**Results for crystals of space group P3m1: basal-plane product of resistivity and mean free path and maximum zone-centre phonon frequency without LO shift**

For 11 crystals of space group P3m1 I calculated the basal-plane product of resistivity and mean free path and maximum zone-centre phonon frequency without LO shift with PBEsol, using the unnamed plane-wave code, and the following table sets out the results.

| crystal | basal-plane product of resistivity and mean free path (×10⁻¹⁶ Ω m²) | max. phonon at Γ, no LO shift (cm⁻¹) |
|---|---|---|
| InAgAu2 | 12.8 | 167.64 |
| In3CuAg | 11.1 | 152.20 |
| TiAl2Cu | 10.6 | 322.02 |
| TiNbGe | 10.4 | 272.56 |
| AgAuPd2Sn | 10.0 | 200.91 |
| In2CuAg | 8.6 | 195.84 |
| NiCuSn | 8.0 | 229.03 |
| Cu2AuSn | 8.0 | 222.66 |
| TiTaC | 8.0 | 644.95 |
| TaMoN | 7.4 | 505.42 |
| VWMoC | 6.0 | 662.15 |

The maximum zone-centre phonon frequency without LO shift ranges from 152.20 cm⁻¹ for In3CuAg up to 662.15 cm⁻¹ for VWMoC. As a rough rule, the larger the basal-plane product of resistivity and mean free path, the lower the maximum zone-centre phonon frequency without LO shift, with some exceptions. Not every pair fits. For TiAl2Cu and In2CuAg the basal-plane product of resistivity and mean free path is 10.6 ×10⁻¹⁶ Ω m² and 8.6 ×10⁻¹⁶ Ω m², the maximum zone-centre phonon frequency without LO shift 322.02 cm⁻¹ and 195.84 cm⁻¹, so TiAl2Cu has the higher maximum zone-centre phonon frequency without LO shift in spite of its larger basal-plane product of resistivity and mean free path. TiNbGe and Cu2AuSn break the tendency too. I get a larger basal-plane product of resistivity and mean free path for TiNbGe (10.4 ×10⁻¹⁶ Ω m², compared with 8.0 ×10⁻¹⁶ Ω m² for Cu2AuSn), but the maximum zone-centre phonon frequency without LO shift of TiNbGe is higher, at 272.56 cm⁻¹ compared with 222.66 cm⁻¹. The mean maximum zone-centre phonon frequency without LO shift is 179.15 cm⁻¹ for the 4 crystals that contain silver and 408.40 cm⁻¹ for all others.